Strontium vacancies: outward shift of the neighbours and defect formation energy

The table below lists the outward shift of the neighbours and defect formation energy of 11 strontium vacancies, all calculated with PBEsol in Quantum ESPRESSO.

| crystal | crystal structure | defect | mean outward shift of neighbours (Å) | defect formation energy (eV) |
|---|---|---|---|---|
| Sr2TaAlO6 | Fm-3m | Sr vacancy, cell of 39 atoms | 0.1 | 8.650 |
| SrPd2 | cubic Laves | Sr vacancy, cell of 23 atoms | -0.1 | 2.032 |
| SrTiO3 | cubic perovskite | Sr vacancy, cell of 34 atoms | 0.1 | 8.784 |
| SrO | rock salt | Sr vacancy, cell of 31 atoms | 0.2 | 7.716 |
| Ba3Sr5Ti8O24 | P4/mmm | Sr vacancy (site 4 of 4), cell of 39 atoms | 0.1 | 8.895 |
| BaSr4 | R-3m | Sr vacancy (next to 12 Sr), cell of 34 atoms | 0.0 | 1.100 |
| Sr2SnS4 | Ama2 | Sr vacancy (7-fold site), cell of 27 atoms | 0.0 | 6.077 |
| Ba3Sr | Fm-3m | Sr vacancy, cell of 31 atoms | -0.1 | 1.103 |
| Sr2HfSnO6 | I4/m | Sr vacancy, cell of 29 atoms | 0.1 | 9.262 |
| SrSi2 | R-3m | Sr vacancy, cell of 35 atoms | 0.0 | 1.407 |
| SrSiO3 | cubic perovskite | Sr vacancy, cell of 39 atoms | 0.0 | 8.279 |

The defect formation energy and the outward shift of the neighbours mostly rise together here. The Sr vacancy in SrPd2 and the Sr vacancy in BaSr4 go against this. Although the Sr vacancy in SrPd2 has the higher defect formation energy of the two, 2.032 eV against 1.100 eV, its outward shift of the neighbours is smaller, -0.1 Å against 0.0 Å. Of the crystals in the table, the Sr vacancy in Sr2HfSnO6 has the highest defect formation energy, at 9.262 eV, and the Sr vacancy in BaSr4 has the lowest defect formation energy, at 1.100 eV. Each defect is neutral, and its energy is computed for atoms exchanged with the pure elements.